r2SCAN calculations performed in VASP provide the band gaps of the 13 crystals of four elements collected here. The crystal structures used here had previously been relaxed with PBEsol. No calculation is needed for the mean atomic mass, which follows from the composition given by the formula.

| crystal | structure | band gap (eV) | mean atomic mass (u) |
|---|---|---|---|
| YTaWMo3 | R3m | 0.00 | 124 |
| Pt3RuSi3Ge | R3 | 0.00 | 105 |
| Cs2HfVBr6 | P-3m1 | 0.00 | 97 |
| TaGeSnC | Pmm2 | 0.00 | 96 |
| Al2Ga3SbAs4 | R3m | 0.40 | 68 |
| Al3In2Sb2P3 | Cm | 1.33 | 65 |
| LiLaTa2O6 | P4/mmm | 0.00 | 60 |
| Ba2LiReO6 | Fm-3m | 2.09 | 56 |
| CoNiSiGe | Pmm2 | 0.00 | 55 |
| LuSc2TaO7 | C222_1 | 3.86 | 51 |
| MgZn2Cd2O5 | Cm | 0.91 | 46 |
| Sr2CaTeO6 | C2/m | 4.28 | 44 |
| Al2Ga2SnO8 | C2/m | 3.40 | 34 |

A larger band gap is, for most entries, accompanied by a lower mean atomic mass. This does not apply to every pair. Al2Ga3SbAs4 has a larger band gap than CoNiSiGe (0.40 eV and 0.00 eV) and nevertheless a higher mean atomic mass (68 u and 55 u).